Table of effective electron mass, in-plane Young's modulus and effective hole mass for sheets that contain selenium

Calculated values, r2SCAN in the unnamed code: effective electron mass, in-plane Young's modulus and effective hole mass for 6 sheets that contain selenium, one row per crystal.

| crystal | electron mass (mₑ) | in-plane Young's modulus (N/m) | hole mass (mₑ) |
|---|---|---|---|
| HfSe2 | 0.368 | 74 | 0.20 |
| SnSeS | 0.344 | 69 | 0.40 |
| SiSn3Se4S4 | 0.303 | 75 | 0.54 |
| SiSeS | 0.255 | 106 | 0.41 |
| SiSnSe2S2 | 0.214 | 83 | 0.44 |
| Si3SnSe4S4 | 0.205 | 92 | 0.40 |

HfSe2 has the largest effective electron mass in the table (0.368 mₑ), and Si3SnSe4S4 has the smallest effective electron mass (0.205 mₑ). Crystals with a larger effective electron mass mostly have a lower in-plane Young's modulus, though not in every case. I note HfSe2 as an exception. Against SnSeS, it has the larger effective electron mass (0.368 mₑ against 0.344 mₑ), while its in-plane Young's modulus is higher (74 N/m against 69 N/m).